Here we collect 10 films with (110) faces and their mean nearest-neighbour distance and minimum direct gap. Every value was calculated with LDA, using VASP 6.6.1.

| crystal | crystal structure | film | mean nearest-neighbour distance (Å) | minimum direct gap (eV) |
|---|---|---|---|---|
| CsSc3Au2Te6(110) | C2/m | 8.0 Å | 2.781 | 0.8 |
| CdTe(110) | zinc blende | 11.3 Å | 2.749 | 1.3 |
| In3SbP2(110) | – | 12 Å, Sb at the surface | 2.540 | 0.4 |
| ZrSnS4(110) | Imma | 7.6 Å | 2.433 | 0.9 |
| GaCuSe2(110) | I-42d | 3.9 Å | 2.320 | 1.9 |
| CdO(110) | zinc blende | 3.5 Å | 2.065 | 0.9 |
| GaN(110) | zinc blende | 11.0 Å | 1.896 | 1.7 |
| ZrSiO4(110) | I4_1/amd | 7.0 Å | 1.716 | 4.3 |
| SiO2(110) | C222_1 | 12.9 Å | 1.592 | 2.2 |
| BN(110) | zinc blende | 12.8 Å | 1.522 | 2.9 |

There is a rough trend that the mean nearest-neighbour distance is smaller where the minimum direct gap is larger. CdTe(110) and ZrSnS4(110) go the other way. Although the minimum direct gap of CdTe(110) (1.3 eV) is larger than that of ZrSnS4(110) (0.9 eV), the mean nearest-neighbour distance of CdTe(110) (2.749 Å) is larger than that of ZrSnS4(110) (2.433 Å). The mean minimum direct gap is 2.5 eV for the 3 crystals that contain oxygen and 1.4 eV for all other crystals in the table.